**Calculated band gaps of crystals that contain oxygen**

The table lists the band gaps of 8 crystals that contain oxygen, calculated with PBE in GPAW. All structures were taken from prior relaxations with PBEsol. The mean atomic mass column followed directly from each formula and was not calculated.

```
crystal     structure  mean atomic mass (u)  band gap (eV)
NbTeO          Pmn2_1                    79          0.000
TaBiO4           Cmmm                    76          1.736
ZrSnPb2O6        Amm2                    72          2.325
BiAsO4           Cmmm                    58          0.000
Ba2SrTi3O9       Amm2                    43          2.047
ZrHfTi2O8          Cm                    41          2.764
BaSnP2O8         C2/m                    37          3.861
Na2CrO4          Cmcm                    23          2.771
```

The mean atomic mass mostly fell as the band gap rose across the table. An exception appeared between TaBiO4 and BiAsO4. The band gap was 1.736 eV for TaBiO4 and 0.000 eV for BiAsO4, but the mean atomic mass was 76 u and 58 u, so the mean atomic mass of TaBiO4 was higher. As is usual for PBE, the calculated band gaps were likely smaller than measured ones.